# Calculated densities of states near the Fermi level of crystals that contain molybdenum

None of the numbers below were measured. The densities of states near the Fermi level of these 10 crystals that contain molybdenum were calculated with PBEsol in CP2K 2026.2. The structures themselves were not relaxed in these calculations. That step had been done earlier with r2SCAN. The mean atomic mass is simply worked out from the formula, not calculated like the other properties.

| crystal | structure | mean atomic mass (u) | DOS within 0.2 eV of the Fermi level (states/eV per atom) |
|---|---|---|---|
| Ta2MoCN2 | Amm2 | 82.98 | 0.18 |
| TaAl2W3Mo2 | C2 | 122.29 | 0.31 |
| TaVMo2P4 | Pmm2 | 68.46 | 0.45 |
| Nb3Mo3C4 | P4mm | 61.46 | 0.48 |
| TaW2Mo3 | P4/mmm | 139.41 | 0.49 |
| NbWMo | Fmm2 | 124.23 | 0.49 |
| Nb2Mo3 | I4/mmm | 94.73 | 0.54 |
| Ta3MoO6 | R3 | 73.48 | 0.56 |
| Al3NiPtMo | Amm2 | 71.78 | 0.65 |
| NbRu4Mo | C2/m | 98.86 | 1.21 |

There is no clear trend linking mean atomic mass and density of states near the Fermi level among these crystals. Split the table in two. The 5 crystals that contain tantalum average 0.40 states/eV per atom in density of states near the Fermi level, the others 0.67 states/eV per atom.

Whether all of these crystals can be made remains an open question that calculations of this kind do not answer, and some exist only on paper.